## Crystals of space group P3m1 that contain arsenic and their density and mean nearest-neighbour distance

This covers 8 crystals of space group P3m1 that contain arsenic. For each one the table gives density and mean nearest-neighbour distance, calculated with PBEsol in Quantum ESPRESSO 7.5.

\begin{tabular}{lrr}
\hline
crystal & density (g/cm³) & mean nearest-neighbour distance (Å) \\
\hline
GaB2As3 & 5.3 & 2.126 \\
AlB2As3 & 4.6 & 2.151 \\
InB2As3 & 5.6 & 2.160 \\
Ga2BAs3 & 5.3 & 2.259 \\
AlGaAsP3 & 3.5 & 2.352 \\
Ga4AsP3 & 4.5 & 2.370 \\
AlGaInAs3 & 4.9 & 2.479 \\
In3Sb2As & 5.7 & 2.726 \\
\hline
\end{tabular}

In3Sb2As has the highest density, at 5.7 g/cm³. AlGaAsP3 has the lowest, at 3.5 g/cm³. There is no clear trend between density and mean nearest-neighbour distance in these crystals. The mean density is 4.3 g/cm³ for the 3 crystals that contain aluminium. For all others it is 5.3 g/cm³.